The table below lists the maximum atomic spin moment and gap between filled and empty levels of 6 point defects in crystals that contain lanthanum, all calculated with PBEsol in GPAW. Before these calculations, all structures were relaxed with a different method, PBE.

<table>
<tr><th>crystal</th><th>crystal structure</th><th>defect</th><th>max. spin moment of an atom (μB)</th><th>gap between filled and empty levels (eV)</th></tr>
<tr><td>Cs3La3Si2I4</td><td>Cc</td><td>Hf-doped, cell of 24 atoms</td><td>0.172</td><td>0.196</td></tr>
<tr><td>LaYNb2O8</td><td>C2</td><td>La-on-Nb antisite (site 2 of 2), cell of 24 atoms</td><td>0.291</td><td>0.320</td></tr>
<tr><td>LaHO</td><td>P4/nmm</td><td>12.5% N</td><td>0.205</td><td>0.000</td></tr>
<tr><td>LaTaO4</td><td>Cmc2_1</td><td>12.5% N</td><td>0.260</td><td>0.202</td></tr>
<tr><td>La2HfWO8</td><td>Pc</td><td>La vacancy (site 2 of 2), cell of 23 atoms</td><td>0.355</td><td>0.000</td></tr>
<tr><td>LaY5O9</td><td>Cm</td><td>20% Sr</td><td>0.198</td><td>0.020</td></tr>
</table>

Knowing the gap between filled and empty levels of a crystal here tells you little about its maximum atomic spin moment, since the two show no clear connection.